For 10 crystals that contain tantalum, the table gives the longitudinal speed of sound and elastic constant C12 as calculated with PET-OMat-S in UPET. Mean atomic masses are given by the formula of each crystal and are not calculated results.

| crystal | longitudinal speed of sound (km/s) | mean atomic mass (u) | C12 (GPa) |
|---|---|---|---|
| TiTaVC3 (I4mm) | 7.821 | 53 | 190.3 |
| Ta5AlC6 (P-3m1) | 6.366 | 84 | 175.3 |
| TaN (NiAs type) | 6.247 | 97 | 241.2 |
| TiTa2CN2 (P-3m1) | 6.223 | 75 | 190.1 |
| TaGeC2 (R3m) | 5.633 | 69 | 97.4 |
| TaWMoAs3 (R3) | 5.394 | 114 | 108.6 |
| TaNbGa6 (P4/mmm) | 5.061 | 87 | 112.8 |
| Ta2WMo3 (P4/mmm) | 5.057 | 139 | 163.4 |
| Ta3Ge (Pm-3n) | 4.284 | 154 | 133.5 |
| TaW (CsCl type) | 4.276 | 182 | 186.3 |

In most cases, where the longitudinal speed of sound is higher, the mean atomic mass is lower. The tendency does not hold for Ta5AlC6 and TaGeC2. Although Ta5AlC6 has a higher longitudinal speed of sound (6.366 km/s, compared with 5.633 km/s), its mean atomic mass is higher: 84 u against 69 u. A mean longitudinal speed of sound of 6.511 km/s is found for the 4 crystals that contain carbon, compared with 5.053 km/s for the rest. Similar longitudinal speeds of sound, 5.061 km/s and 5.057 km/s, go with clearly different mean atomic masses in TaNbGa6 and Ta2WMo3: 87 u and 139 u.